Crystals that contain silicon: density, maximum zone-centre phonon frequency without LO shift and shear modulus

We run PET-OMAD-S calculations in UPET 0.3.1 on 11 crystals that contain silicon and collect their density, maximum zone-centre phonon frequency without LO shift and shear modulus in the table below. Keep in mind that calculations like these cannot show whether every one of these crystals can be made. Some exist only on paper.

| crystal | structure | density (g/cm³) | max. phonon at Γ, no LO shift (cm⁻¹) | shear modulus (GPa) |
|---|---|---|---|---|
| SrAlSiH | P3m1 | 3.25 | 1179 | 40 |
| TiSi3O8 | Pmmm | 4.23 | 908 | 167 |
| Si5Pb | P2/m | 4.26 | 479 | 35 |
| MoSiO5 | Amm2 | 4.28 | 863 | 85 |
| Si3Ge11 | R3m | 4.74 | 389 | 42 |
| ZrNbSi2 | Pmmm | 6.06 | 398 | 52 |
| Hf3Si5Ge4C4 | Pm | 7.21 | 899 | 49 |
| TiTaSi2 | P-6m2 | 7.83 | 430 | 72 |
| VW3Si8 | P2/m | 8.69 | 423 | 162 |
| RuSi | CsCl type | 8.71 | 241 | 114 |
| LaRu3SiSb | P-6m2 | 9.09 | 385 | 68 |

The table shows a clear tendency. Crystals whose density is higher mostly have a maximum zone-centre phonon frequency without LO shift that is lower. TiTaSi2 breaks this: its density is 7.83 g/cm³ against 4.74 g/cm³ for Si3Ge11, so it has the higher density, yet its maximum zone-centre phonon frequency without LO shift of 430 cm⁻¹ is higher than the 389 cm⁻¹ of Si3Ge11. LaRu3SiSb has the highest density in the table, 9.09 g/cm³, and SrAlSiH has the lowest, 3.25 g/cm³.